## Calculated band gaps of crystals that contain aluminium

VASP was used with optB88-vdW to calculate the band gaps of the 14 crystals that contain aluminium tabulated below. Before these calculations, all geometries had been optimised using r2SCAN. The mean atomic mass is not a calculated result. It follows directly from the chemical formula.

```
crystal     structure  mean atomic mass (u)  band gap (eV)
Al6Pt5Ru         C2/m                   103            0.0
AlGa2InSb4         Cm                    96            0.0
AlGa2InSb4       Pmm2                    96            0.0
Al3Sb2As        I-4m2                    67            1.0
V12AlSn3         Fm-3                    62            0.0
Al2Ga2As3P      P-4m2                    56            1.2
TiAlMoC         P-3m1                    46            0.0
TiNbAlC         P-3m1                    45            0.0
InAlN2             Cm                    42            1.3
InAlN2          I-42d                    42            1.5
Al2GaInO6          Cm                    33            2.2
Al7GaP8            Pm                    32            1.8
GaAlN2             Cm                    31            3.0
Li2Al2SeS3         C2                    30            3.4
```

Taking only the 3 crystals that contain nitrogen, the mean band gap comes to 1.9 eV. The other crystals give a mean of 0.9 eV. Crystals with a larger band gap generally have a lower mean atomic mass, although the pattern is not without exceptions. Al3Sb2As and TiNbAlC go against this tendency. The band gap of Al3Sb2As is larger (1.0 eV compared with 0.0 eV), but its mean atomic mass, at 67 u, is higher than the 45 u of TiNbAlC.